## Selected crystals that contain cobalt: calculated Poisson's ratio, minimum optical phonon frequency and Young's modulus

For each of 9 crystals that contain cobalt, the table gives the Poisson's ratio, minimum optical phonon frequency and Young's modulus as calculated with MACE-MPA-0 in MACE 0.3.16.

```
crystal,Poisson's ratio,min. optical phonon at Γ (cm⁻¹),Young's modulus (GPa)
CdCo2Hg (Heusler),0.37,105.78,88
Co2Cu2Ag (C2/m),0.38,118.09,92
Al5Co (P4/mmm),0.33,70.49,101
CoCuAgIr (P3m1),0.33,47.37,152
CoNiPd (P-6m2),0.32,69.73,187
Co4NiSi10 (Immm),0.34,93.57,189
Nb2Co8CuMo (P-4m2),0.33,65.03,207
Mn2FeCo2 (I4/mmm),0.25,99.61,228
TiVCo2Si2 (Pmn2_1),0.30,120.32,229
```

A higher Poisson's ratio mostly goes with a lower Young's modulus in these crystals. The trend does not hold for Co4NiSi10 relative to Al5Co: Poisson's ratio 0.34 against 0.33, Young's modulus 189 GPa against 101 GPa. The crystal with the higher Poisson's ratio thus has the higher Young's modulus.